The density and elastic constant C13 of crystals that contain niobium

The table below lists the density and elastic constant C13 of 10 crystals that contain niobium. All values were calculated with CHGNet 0.3.0 in the chgnet package.

```
crystal,density (g/cm³),C13 (GPa)
NbN (I4_1md),8.0,375
Sr2NbSnO6 (P4/mmm),5.8,90
Sr3HfNb2O9 (P4/mmm),6.1,84
Li2NbBiO6 (R-3),5.8,110
LiNbO3 (R-3),4.2,25
Hf2TiNbO8 (P-42m),7.9,152
LiNbO3 (R3c),4.4,62
NbB2 (P6/mmm),6.7,265
Li2NbSbO6 (R-3),4.9,91
Ba2NbFeO6 (P4/mmm),6.2,83
```

As a rule, a higher density goes with a higher elastic constant C13, though the rule need not hold for every pair. The tendency does not hold for Ba2NbFeO6 and Li2NbSbO6. Although the density is higher for Ba2NbFeO6, at 6.2 g/cm³ compared with 4.9 g/cm³, its elastic constant C13 of 83 GPa is lower than the 91 GPa of Li2NbSbO6.